## Calculated formation energy and mean nearest-neighbour distance for a set of crystals of four elements

Listed below are 14 crystals of four elements together with their formation energy and mean nearest-neighbour distance. These quantities were computed with r2SCAN+rVV10, and the calculations were run in the unnamed code. The column for mean atomic mass is derived from the composition of each crystal rather than from the calculations.

```
crystal               formation energy (eV/atom)  mean atomic mass (u)  mean nearest-neighbour distance (Å)
Ba2LaTaO6 (R-3)                           -3.437                    69                                2.177
Ba2Ti3PbO9 (P-3m1)                        -3.194                    51                                2.143
ScAlIn2O6 (P-6m2)                         -2.698                    40                                1.996
Li12Sc4SO11 (Amm2)                        -2.326                    17                                1.944
Zn2AlInO5 (P6_3/mmc)                      -2.188                    39                                1.942
SiGeSn2O8 (P2)                            -2.138                    39                                1.843
TiPbTeO2 (I4mm)                           -1.734                    83                                2.313
K3NaTe2O8 (P-3m1)                         -1.550                    37                                2.026
Cs2Pb2I3Cl3 (P-4m2)                       -1.546                   117                                3.165
Ta2PdP3F3 (Cm)                            -1.286                    69                                2.200
ScPbPCl2 (P-6m2)                          -0.917                    71                                2.751
Cu2GeTeS2 (Imm2)                          -0.335                    65                                2.314
CoNiPtSi3 (R3m)                           -0.326                    66                                2.300
Ge4Te2SeS (Pm)                            -0.111                    82                                2.546
```

Crystals with a larger mean nearest-neighbour distance generally have a higher mean atomic mass as well, although the relation is not strict. One deviation concerns Cu2GeTeS2 and Ba2LaTaO6. The mean nearest-neighbour distance is larger for Cu2GeTeS2, at 2.314 Å against 2.177 Å, but the mean atomic mass of Cu2GeTeS2, 65 u, is lower than that of Ba2LaTaO6, 69 u. A further exception is found for Li12Sc4SO11 and SiGeSn2O8: Li12Sc4SO11 has the larger mean nearest-neighbour distance of the two (1.944 Å against 1.843 Å), yet its mean atomic mass of 17 u is lower than that of SiGeSn2O8 (39 u). The mean nearest-neighbour distance ranges from 1.843 Å for SiGeSn2O8 to 3.165 Å for Cs2Pb2I3Cl3.

Whether each of these crystals can be made is not settled by calculations of this type, and some have so far been described only on paper.